## Films with (11-20) faces that contain sulfur: surface energy, mean nearest-neighbour distance and minimum direct gap

This page collects calculated values of surface energy, mean nearest-neighbour distance and minimum direct gap for 15 films with (11-20) faces that contain sulfur. All calculations were carried out in the unnamed code with PBEsol.

| crystal | crystal structure | film | surface energy (J/m²) | mean nearest-neighbour distance (Å) | minimum direct gap (eV) |
|---|---|---|---|---|---|
| ScInS2(11-20) | P6_3/mmc | 7.3 Å | 0.64 | 2.565 | 1.3 |
| ZnBeS2(11-20) | R3m | 9.0 Å | 0.52 | 2.115 | 3.0 |
| Zn4CdS5(11-20) | R3m | 5.8 Å | 0.51 | 2.288 | 2.2 |
| Mg2Zn2SeS3(11-20) | P3m1 | 9.9 Å | 0.51 | 2.342 | 2.4 |
| Mg2Zn2CdS5(11-20) | R3m | 7.9 Å | 0.49 | 2.329 | 2.5 |
| ZnS(11-20) | P6_3mc | 3.8 Å | 0.42 | 2.234 | 3.0 |
| Zn2Cd2SeS3(11-20) | R3m | 10.0 Å | 0.40 | 2.375 | 1.7 |
| Zn2CdHgS4(11-20) | P3m1 | 9.8 Å | 0.31 | 2.338 | 1.5 |
| Zn2Cd2HgS5(11-20) | R3m | 4.0 Å | 0.30 | 2.336 | 2.1 |
| Zn2BeSe2S(11-20) | P3m1 | 3.8 Å | 0.28 | 2.194 | 3.1 |
| GeSnSeS(11-20) | R3m | 8.0 Å | 0.27 | 2.525 | 0.8 |
| GaInS3(11-20) | R3c | 12.7 Å | 0.26 | 2.294 | 1.4 |
| Cd4As2S(11-20) | P3m1 | 6.7 Å | 0.26 | 2.502 | 1.1 |
| Zn2Cd2TeS3(11-20) | P3m1 | 6.1 Å | 0.26 | 2.376 | 1.9 |
| Be2CdHgS4(11-20) | P3m1 | 3.7 Å | 0.17 | 2.170 | 2.4 |

Taken as a whole, the entries with a larger mean nearest-neighbour distance show a smaller minimum direct gap in most cases. Mg2Zn2SeS3(11-20) and GaInS3(11-20) run counter to this tendency. Mg2Zn2SeS3(11-20) has the larger mean nearest-neighbour distance of the two, 2.342 Å against 2.294 Å, but a larger minimum direct gap, 2.4 eV against 1.4 eV. The minimum direct gap is largest for Zn2BeSe2S(11-20) and smallest for GeSnSeS(11-20), with values of 3.1 eV and 0.8 eV respectively.